Collected here are the substitution energy and maximum gap near the Fermi level of 6 point defects in crystals that contain silicon, as obtained from PBE calculations in CP2K 2026.2.

```
crystal     crystal structure                      defect  substitution energy (eV)  max. gap near the Fermi level (eV)
HfSi5N8                    Pm  Bi-doped, cell of 42 atoms                     7.654                                1.34
MgZnSiGeO6                 R3  Cd-doped, cell of 40 atoms                     3.773                                2.94
Li2Si2O5                 Ccc2   B-doped, cell of 36 atoms                     3.567                                4.80
Si5Ge3                  P-43m  Sb-doped, cell of 64 atoms                     1.071                                0.68
Si7Ge5                   P3m1  Ga-doped, cell of 36 atoms                     0.222                                0.47
Li2MoSiTe6                 Cm  Se-doped, cell of 30 atoms                    -0.659                                0.22
```

Where the maximum gap near the Fermi level is larger, the substitution energy is mostly higher too. B-doped Li2Si2O5 and Bi-doped HfSi5N8 run against this tendency: the maximum gap near the Fermi level of B-doped Li2Si2O5 is larger (4.80 eV against 1.34 eV), yet its substitution energy is lower (3.567 eV against 7.654 eV). The defects are neutral, and their energies are for atoms exchanged with the pure elements.